## Crystals of two elements: electronic permittivity and minimum direct gap

The table below lists electronic permittivity and minimum direct gap for 8 crystals of two elements, calculated with PBEsol in Quantum ESPRESSO. Structural relaxation was done beforehand with PBE. The mean atomic masses were worked out from the formulas alone.

```
crystal     structure  electronic relative permittivity  mean atomic mass (u)  minimum direct gap (eV)
AlN       zinc blende                               4.7                 20.49                     3.92
SiC2             P3m1                               7.1                 17.37                     2.89
SiO2            I-42d                               2.2                 20.03                     5.72
ZrO2         P4_2/nmc                               5.5                 41.07                     4.07
Li2S     antifluorite                               3.9                 15.31                     4.02
AlAs      zinc blende                               9.8                 50.95                     1.66
AlP       zinc blende                               8.4                 28.98                     2.96
Y2O3            P-3m1                               4.5                 45.16                     4.31
```

The highest electronic permittivity in the table belongs to AlAs (9.8), the lowest to SiO2 (2.2). Crystals with a larger minimum direct gap tend to have a lower electronic permittivity, though not in every case. ZrO2 and AlN go against this tendency. ZrO2 has the larger minimum direct gap (4.07 eV against 3.92 eV), yet its electronic permittivity is higher (5.5 against 4.7).